Computed surface energy and mean nearest-neighbour distance across films that contain indium

Using PET-OMat-S in UPET 0.3.1, the surface energy and mean nearest-neighbour distance were calculated for 13 films that contain indium, and the results are tabulated below.

```
crystal            crystal structure    film  surface energy (J/m²)  mean nearest-neighbour distance (Å)
Y2AlInN4(11-20)                 P3m1   5.4 Å                    1.1                                2.043
InAuTeSe(11-20)                  R3m   4.5 Å                    0.0                                2.606
In2O3(0001)                     R-3c   4.8 Å                    1.1                                2.052
In2B(001)                       Pnnm   9.5 Å                    0.6                                2.336
Al2GaInTe3Se(010)               Immm   8.8 Å                    0.2                                2.847
GaIn2P3(010)                    Imm2  18.2 Å                    0.6                                2.455
InAgAu3(11-20)                  P3m1   6.9 Å                    0.6                                2.789
In5As4P(11-20)                   R3m   4.3 Å                    0.4                                2.596
GaInAsP(11-20)                   R3m   6.2 Å                    0.6                                2.440
ScInN2(100)                     C2/m   6.8 Å                    0.8                                2.236
In2WMoAs2(100)                  C2/m   9.3 Å                    0.2                                2.717
Y4InN5(010)                     Immm   9.7 Å                    0.9                                2.352
AlIn2Sb3(100)                  I-4m2   4.5 Å                    0.3                                2.752
```

On the whole, the surface energy falls as the mean nearest-neighbour distance rises. Compare InAgAu3(11-20) with InAuTeSe(11-20): the mean nearest-neighbour distance is 2.789 Å against 2.606 Å, so larger for InAgAu3(11-20), while the surface energy of InAgAu3(11-20) is higher, 0.6 J/m² against 0.0 J/m². Al2GaInTe3Se(010) has the largest mean nearest-neighbour distance (2.847 Å), while Y2AlInN4(11-20) has the smallest mean nearest-neighbour distance (2.043 Å).